### Computed values of isotopically pure lattice thermal conductivity at 300 K, Debye temperature and bulk modulus for crystals that contain copper

For this report I calculated the isotopically pure lattice thermal conductivity at 300 K, Debye temperature and bulk modulus of 7 crystals that contain copper with PET-MAD-S 1.6, using UPET 0.3.1, and the results are collected in the table. Unlike the other columns, the mean atomic mass comes from the formula and not from the calculations.

```json
[
  {"crystal": "CuScO2 (R-3m)", "mean atomic mass (u)": 35.1, "lattice thermal conductivity at 300 K, single isotopes (W/(m K))": 27, "elastic Debye temperature (K)": 479.9, "bulk modulus (GPa)": 145},
  {"crystal": "CuAsS2 (Pnma)", "mean atomic mass (u)": 50.6, "lattice thermal conductivity at 300 K, single isotopes (W/(m K))": 3, "elastic Debye temperature (K)": 272.4, "bulk modulus (GPa)": 34},
  {"crystal": "CuGeAsTe (R3m)", "mean atomic mass (u)": 84.7, "lattice thermal conductivity at 300 K, single isotopes (W/(m K))": 13, "elastic Debye temperature (K)": 236.6, "bulk modulus (GPa)": 59},
  {"crystal": "Cu2GeTe3 (Imm2)", "mean atomic mass (u)": 97.1, "lattice thermal conductivity at 300 K, single isotopes (W/(m K))": 9, "elastic Debye temperature (K)": 215.7, "bulk modulus (GPa)": 53},
  {"crystal": "Cu2AgAsSe4 (I-42m)", "mean atomic mass (u)": 78.2, "lattice thermal conductivity at 300 K, single isotopes (W/(m K))": 1, "elastic Debye temperature (K)": 209.1, "bulk modulus (GPa)": 61},
  {"crystal": "Cu2AgSbSe4 (I-42m)", "mean atomic mass (u)": 84.1, "lattice thermal conductivity at 300 K, single isotopes (W/(m K))": 1, "elastic Debye temperature (K)": 190.1, "bulk modulus (GPa)": 59},
  {"crystal": "Tl2CuAgTe4 (I-4)", "mean atomic mass (u)": 136.3, "lattice thermal conductivity at 300 K, single isotopes (W/(m K))": 3, "elastic Debye temperature (K)": 147.9, "bulk modulus (GPa)": 43}
]
```

At the top of the range for Debye temperature is CuScO2 with 479.9 K, and at the bottom is Tl2CuAgTe4 with 147.9 K. In general I found that a higher Debye temperature goes together with a lower mean atomic mass, but not in every case. For CuGeAsTe and Cu2AgAsSe4, the relation is reversed. The Debye temperature of CuGeAsTe is higher (236.6 K against 209.1 K), but its mean atomic mass is higher (84.7 u against 78.2 u).